## Table of Fermi velocity and density of states near the Fermi level for crystals that contain calcium

Here 6 crystals that contain calcium are listed with Fermi velocity and density of states near the Fermi level. These values were calculated in VASP with r2SCAN. The structures used here come from an earlier relaxation with PBE.

```
crystal,structure,mean Fermi velocity (×10⁵ m/s),DOS within 0.2 eV of the Fermi level (states/eV per atom)
CaN2,I4/mmm,5.4,0.45
Ca2N,R-3m,5.1,0.27
CaFeO2,P4/mmm,3.5,0.31
Ca2LiMg,Heusler,4.9,1.02
CaGa2,P6/mmm,6.2,0.43
CaPbP,P-6m2,6.5,0.35
```

No clear link between the Fermi velocity and the density of states near the Fermi level appears in these data. At 1.02 states/eV per atom, Ca2LiMg has the highest density of states near the Fermi level in the table. At the other end stands Ca2N, with 0.27 states/eV per atom.